Shear modulus, mean nearest-neighbour distance and Debye temperature of crystals that contain sulfur

This table covers 18 crystals that contain sulfur. It shows the shear modulus, mean nearest-neighbour distance and Debye temperature of each. The values were computed with PET-OMat-S+D3(BJ), using UPET 0.3.1.

<table>
<tr><th>crystal</th><th>structure</th><th>shear modulus (GPa)</th><th>mean nearest-neighbour distance (Å)</th><th>elastic Debye temperature (K)</th></tr>
<tr><td>K4SeS</td><td>P4/mmm</td><td>8.27</td><td>3.2163</td><td>201.4</td></tr>
<tr><td>CsInP2S6</td><td>Imm2</td><td>8.35</td><td>2.2919</td><td>180.4</td></tr>
<tr><td>Mg4Te3S</td><td>Cm</td><td>11.99</td><td>2.6110</td><td>198.4</td></tr>
<tr><td>Cd4Te2SeS</td><td>P-42m</td><td>12.69</td><td>2.6468</td><td>162.6</td></tr>
<tr><td>Cd2TeS</td><td>I-42d</td><td>12.98</td><td>2.6204</td><td>168.4</td></tr>
<tr><td>Cd8TeSe6S</td><td>F-43m</td><td>13.89</td><td>2.6304</td><td>173.8</td></tr>
<tr><td>Cd5HgSeS5</td><td>Cm</td><td>15.23</td><td>2.5495</td><td>191.6</td></tr>
<tr><td>Hg2SeS</td><td>P-4m2</td><td>15.66</td><td>2.5996</td><td>158.3</td></tr>
<tr><td>Mg3HgSeS3</td><td>Pm</td><td>15.95</td><td>2.4687</td><td>235.7</td></tr>
<tr><td>Zn2Hg2TeSe2S</td><td>P3m1</td><td>16.36</td><td>2.5007</td><td>176.0</td></tr>
<tr><td>Mg5ZnHg2Se4S4</td><td>P1</td><td>16.52</td><td>2.4547</td><td>224.3</td></tr>
<tr><td>In5CuSe4S4</td><td>Cmm2</td><td>17.99</td><td>2.4674</td><td>213.6</td></tr>
<tr><td>In4Cu4Te3SeS4</td><td>P1</td><td>20.45</td><td>2.3964</td><td>221.4</td></tr>
<tr><td>Zn2HgSe2S</td><td>Imm2</td><td>22.23</td><td>2.4394</td><td>222.2</td></tr>
<tr><td>Zn4Be2Cd3Hg3S12</td><td>Cm</td><td>22.58</td><td>2.3160</td><td>251.2</td></tr>
<tr><td>Y2MgS4</td><td>spinel</td><td>23.91</td><td>2.5400</td><td>313.6</td></tr>
<tr><td>AlIn3S6</td><td>R3</td><td>28.51</td><td>2.4647</td><td>305.9</td></tr>
<tr><td>Lu2ZnS4</td><td>spinel</td><td>30.77</td><td>2.4490</td><td>272.6</td></tr>
</table>

The highest shear modulus belongs to Lu2ZnS4, with 30.77 GPa. The lowest belongs to K4SeS, with 8.27 GPa. Crystals with a higher shear modulus mostly have a higher Debye temperature as well. This is a tendency, not a strict rule.

An exception: Hg2SeS has a shear modulus of 15.66 GPa, above the 8.27 GPa of K4SeS. Its Debye temperature, 158.3 K, is lower than the 201.4 K of K4SeS. Compare Hg2SeS with Mg3HgSeS3. Their shear moduli are close, 15.66 GPa and 15.95 GPa. Their Debye temperatures are not, 158.3 K and 235.7 K.